## Distance to the site's neighbours, substitution energy and density of states near the Fermi level across point defects in crystals that contain tellurium

Here are 6 point defects in crystals that contain tellurium. Their distance to the site's neighbours, substitution energy and density of states near the Fermi level were calculated with optB88-vdW in CP2K.

```
crystal    crystal structure                      defect  mean distance to neighbours (Å)  substitution energy (eV)  DOS within 0.4 eV of the Fermi level (states/eV per atom)
TaWTe2Se2               P3m1  Cl-doped, cell of 24 atoms                           2.5599                       0.3                                                      0.477
Sn2TeS3                 P3m1  Cl-doped, cell of 24 atoms                           2.8850                      −0.5                                                      0.442
HfTeS                   P3m1  Cl-doped, cell of 27 atoms                           2.7358                       0.4                                                      0.216
HfWTe3S                 P3m1   V-doped, cell of 24 atoms                           2.4996                       1.8                                                      0.514
PdTeSe                  P3m1   I-doped, cell of 27 atoms                           2.7916                       0.1                                                      0.485
NbWTe2S2               P-6m2  In-doped, cell of 24 atoms                           2.6745                       2.8                                                      0.700
```

In-doped NbWTe2S2 tops the table in substitution energy with 2.8 eV, while Cl-doped Sn2TeS3 sits at the bottom with −0.5 eV. Crystals with a higher substitution energy mostly have a smaller distance to the site's neighbours. Cl-doped HfTeS and Cl-doped TaWTe2Se2 go against this: Cl-doped HfTeS has the higher substitution energy (0.4 eV vs 0.3 eV), yet its distance to the site's neighbours is larger (2.7358 Å vs 2.5599 Å). These are neutral defects. Atoms added or removed are taken from or put into the pure elements.